Computed band gap and mean nearest-neighbour distance for a set of crystals of space group Fm-3m

For 18 crystals of space group Fm-3m, the band gap and mean nearest-neighbour distance listed here were obtained from calculations with LDA, carried out in SIESTA. The values of mean atomic mass are taken from the formula of each crystal and were not calculated. Band gaps from LDA tend to be smaller than experimental values.

| crystal | band gap (eV) | mean nearest-neighbour distance (Å) | mean atomic mass (u) |
|---|---|---|---|
| YSn3 | 0.00 | 3.24 | 111.3 |
| NbAg3 | 0.00 | 2.77 | 104.1 |
| Ba2MgWSe6 | 0.00 | 2.69 | 95.7 |
| TaPb2BiO6 | 0.52 | 2.19 | 90.0 |
| Rb2TeBr6 | 1.44 | 2.92 | 86.4 |
| Cu3Sb | 0.00 | 2.63 | 78.1 |
| Na3Bi | 0.00 | 3.23 | 69.5 |
| Ba2MgWS6 | 0.00 | 2.56 | 67.5 |
| Ba2TaRuO6 | 0.00 | 2.15 | 65.3 |
| Ba2MgWO6 | 2.84 | 2.12 | 57.9 |
| Li3Bi | 0.41 | 2.84 | 57.4 |
| Ba2ZrPdO6 | 1.15 | 2.16 | 56.8 |
| Sr2ZnWO6 | 2.82 | 2.09 | 52.0 |
| VCr3 | 0.00 | 2.44 | 51.7 |
| V3Cr | 0.00 | 2.51 | 51.2 |
| BaSrTi2O6 | 1.78 | 2.12 | 41.7 |
| Ca2ScTaO6 | 3.05 | 2.12 | 40.2 |
| Ca2TiSiO6 | 2.50 | 1.94 | 25.2 |

At the upper end of the range in mean nearest-neighbour distance stands YSn3, with 3.24 Å. At the lower end stands Ca2TiSiO6, with 1.94 Å. A tendency is apparent: the mean nearest-neighbour distance is mostly larger in those crystals where the mean atomic mass is higher. The tendency does not hold for TaPb2BiO6 and Li3Bi. With a mean atomic mass of 90.0 u, TaPb2BiO6 lies above Li3Bi at 57.4 u, yet the mean nearest-neighbour distance of TaPb2BiO6 is smaller, with 2.19 Å against 2.84 Å. With respect to mean atomic mass, Li3Bi and Ba2ZrPdO6 are almost alike, at 57.4 u and 56.8 u. With respect to mean nearest-neighbour distance, they are not: 2.84 Å against 2.16 Å.